The table below lists the density and mean nearest-neighbour distance of 8 crystals of space group Amm2, as calculated with PET-OMat-S+D3(BJ) in UPET. The mean atomic mass given in the table is not a result of the calculations but follows directly from the formula.

```
crystal    density (g/cm³)  mean atomic mass (u)  mean nearest-neighbour distance (Å)
RbNa5S6                2.3                  32.7                                2.506
ZrHf3O8                9.4                  62.9                                2.062
Sc3AlN4                3.3                  27.2                                1.994
AlB5P6                 2.2                  22.2                                1.881
ZrSiO4                 2.2                  30.6                                1.711
Cu2SeSO8               4.3                  30.5                                1.640
Al3B3P2N4              2.4                  19.3                                1.619
GaB5P3N3               2.8                  21.6                                1.618
```

The mean nearest-neighbour distance is largest for RbNa5S6, at 2.506 Å, and smallest for GaB5P3N3, at 1.618 Å. A larger mean nearest-neighbour distance is, for the most part, accompanied by a higher mean atomic mass. Sc3AlN4 departs from this trend. Its mean nearest-neighbour distance is larger than that of ZrSiO4 (1.994 Å against 1.711 Å), yet its mean atomic mass is lower (27.2 u against 30.6 u). Whether all of these crystals can actually be made is not something calculations of this kind reveal, and several exist only on paper.